Computed change in volume per atom and distance to the site's neighbours for point defects in crystals that contain oxygen

The change in volume per atom and distance to the site's neighbours of 16 point defects in crystals that contain oxygen were computed with PET-OMat-S. UPET 0.3.1 was used for all runs, and the table shows the results.

| crystal | crystal structure | defect | change in volume (%) | mean distance to neighbours (Å) |
|---|---|---|---|---|
| NiO | R-3m | Sb-doped, cell of 28 atoms | 4.5 | 2.295 |
| LaYO3 | P-3m1 | 16.7% N | 1.6 | 2.291 |
| Zr3HfO8 | P-4m2 | 8.33% Y | 1.2 | 2.238 |
| SrTiO3 | P4/mmm | F-doped, +1.5% biaxial strain in the (001) plane, cell of 30 atoms | 1.1 | 2.158 |
| Li2TiMoO6 | R3 | 12.5% Zn | 0.3 | 2.131 |
| MgAl2O4 | Cmcm | As-doped, cell of 70 atoms | 1.8 | 2.118 |
| Bi2O3 | P31c | Sb-doped, cell of 40 atoms | -0.3 | 2.024 |
| MgCu2O3 | Pmmn | Cr-doped, cell of 48 atoms | -0.4 | 2.012 |
| Li2TaNbO6 | R3 | Mo-doped, cell of 40 atoms | -0.3 | 1.997 |
| MgZn2O3 | P3m1 | Ni-doped, cell of 36 atoms | -0.2 | 1.996 |
| Sr2MnO4 | I4/mmm | Ga-doped, cell of 28 atoms | 1.0 | 1.996 |
| MgZn5O6 | Cm | Ga-doped, cell of 36 atoms | 0.6 | 1.907 |
| KLaRuO4 | I4mm | 5% N, +3% biaxial strain in the (001) plane | 0.1 | 1.873 |
| AlFeBi2O6 | R3 | Si-doped, cell of 40 atoms | -0.2 | 1.837 |
| Ba2CoO4 | Pnma | Fe-doped, cell of 28 atoms | 0.2 | 1.813 |
| SiO2 | P4_12_12 | 12.5% B | -4.5 | 1.460 |

The distance to the site's neighbours is largest for Sb-doped NiO (2.295 Å) and smallest for SiO2 with 12.5% B (1.460 Å). Crystals with a larger change in volume per atom mostly have a larger distance to the site's neighbours as well.

Fe-doped Ba2CoO4 and Cr-doped MgCu2O3 go against this. Fe-doped Ba2CoO4 has a larger change in volume per atom (0.2 % against -0.4 %), yet its distance to the site's neighbours is smaller (1.813 Å against 2.012 Å). Likewise, Ga-doped MgZn5O6 and Sb-doped Bi2O3 run against the tendency. For Ga-doped MgZn5O6, the change in volume per atom is 0.6 % and the distance to the site's neighbours is 1.907 Å. For Sb-doped Bi2O3, the values are -0.3 % and 2.024 Å. So Ga-doped MgZn5O6 has the larger change in volume per atom but the smaller distance to the site's neighbours.